Computed longitudinal speed of sound, lattice parameter a and Young's modulus for crystals of the NiAs type

Listed are 9 crystals of the NiAs type with their longitudinal speed of sound, lattice parameter a and Young's modulus, each calculated with PET-OMat-S in UPET 0.3.1.

| crystal | longitudinal speed of sound (km/s) | a (Å) | Young's modulus (GPa) |
|---|---|---|---|
| AuBi | 2.498 | 4.6185 | 17.02 |
| IrPb | 3.362 | 4.2017 | 107.07 |
| NiTe | 4.047 | 4.0078 | 89.72 |
| NiSe | 4.445 | 3.6993 | 75.86 |
| CoPt | 4.598 | 2.7081 | 247.67 |
| NiS | 5.197 | 3.4472 | 50.29 |
| NbP | 6.980 | 3.3176 | 258.66 |
| ZrN | 7.602 | 3.1913 | 346.90 |
| SiC | 10.498 | 2.8705 | 348.36 |

No crystal in the table exceeds the Young's modulus of SiC (348.36 GPa), and none falls below that of AuBi (17.02 GPa). On the whole, the Young's modulus rises with the longitudinal speed of sound, though not in every case. The tendency does not hold for NiS and IrPb: the longitudinal speed of sound of NiS is higher (5.197 km/s against 3.362 km/s), but its Young's modulus, 50.29 GPa, is lower than that of IrPb, 107.07 GPa. Averaged over the 3 crystals that contain nickel, the Young's modulus is 71.96 GPa, against 220.95 GPa for the rest.